The following table summarises distance to the site's neighbours and substitution energy for 16 point defects in crystals that contain bismuth. The values were computed in Quantum ESPRESSO 7.5 at the PBE level.

| crystal | crystal structure | defect | mean distance to neighbours (Å) | substitution energy (eV) |
|---|---|---|---|---|
| Ca4InBi | P4mm | Hf-doped, cell of 24 atoms | 3.6858 | 2.2 |
| Au4PbBi | I-4m2 | Sb-doped, −0.8% biaxial strain in the (001) plane, cell of 24 atoms | 3.3752 | 0.3 |
| Bi2Te3 | – | S-doped, sheet, cell of 35 atoms | 3.1296 | -0.1 |
| Rb2Sc2Bi2S | I4/mmm | Sb-doped, cell of 35 atoms | 3.1076 | -0.3 |
| KBiF6 | Ia-3 | Cs-doped, cell of 32 atoms | 2.9858 | -0.1 |
| BiSbS3 | – | Pb-doped, sheet, cell of 20 atoms | 2.9635 | 0.4 |
| Y2Pt2BiSb | R3m | Pb-doped, cell of 24 atoms | 2.9141 | 1.0 |
| GaPt6Bi | P4/mmm | Hg-doped, cell of 32 atoms | 2.8834 | 1.6 |
| Lu2AgIrBi2 | R3m | Ru-doped, cell of 24 atoms | 2.8365 | 0.8 |
| BiFeO3 | R3c | Pb-doped, cell of 30 atoms | 2.5720 | 0.8 |
| CaMnBiAs | I4/mmm | Fe-doped, +3% biaxial strain in the (001) plane, cell of 40 atoms | 2.5222 | 0.7 |
| RuBiO3 | R3c | Cd-doped, cell of 30 atoms | 2.5118 | -0.1 |
| NaBiO3 | R-3 | Li-doped, cell of 30 atoms | 2.4155 | 0.0 |
| GaInBi2O6 | R3 | Cd-doped, cell of 30 atoms | 2.2225 | 0.5 |
| NbBiO4 | P2/c | Ta-doped, cell of 24 atoms | 2.0239 | -0.6 |
| Li2NbBiO6 | R3 | Mo-doped, cell of 40 atoms | 1.9607 | 1.7 |

The highest substitution energy in the table is found for Hf-doped Ca4InBi (2.2 eV), the lowest for Ta-doped NbBiO4 (-0.6 eV). Within this set, the substitution energy cannot be inferred from the distance to the site's neighbours, as no clear relation between them is seen.